Crystals that contain tin: formation energy and volume per atom

Calculations with SevenNet-l3i5, run in SevenNet, provide the formation energy and volume per atom of the 9 crystals that contain tin listed below.

| crystal | structure | formation energy (eV/atom) | volume per atom (Å³) |
|---|---|---|---|
| ZrHf2SnO8 | P-4m2 | -2.94 | 11.632 |
| Ba3Zr2SnO9 | Cmmm | -2.90 | 15.152 |
| Ba3Ti2SnO9 | Amm2 | -2.78 | 13.673 |
| TiSnPb2O6 | I4/m | -1.83 | 13.306 |
| HfCu4SnO8 | P2/m | -1.27 | 11.867 |
| In2AuSn2 | C222 | -0.11 | 25.966 |
| SiGe2Sn3N8 | Pm | 0.04 | 14.350 |
| Ge6SnC | Cm | 0.29 | 21.715 |
| Si3Sn2Pb3 | Pm | 0.34 | 33.017 |

- The extremes of the volume per atom in this set are Si3Sn2Pb3, at 33.017 Å³, and ZrHf2SnO8, at 11.632 Å³, the former being the largest and the latter the smallest.
- A larger volume per atom is usually accompanied by a higher formation energy in this table.
- An exception is Ba3Zr2SnO9 compared with HfCu4SnO8. Its volume per atom is larger: 15.152 Å³ versus 11.867 Å³. Its formation energy is lower: -2.90 eV/atom versus -1.27 eV/atom.
- Those 5 crystals in the table that contain oxygen average 13.126 Å³ in volume per atom, while the others average 23.762 Å³.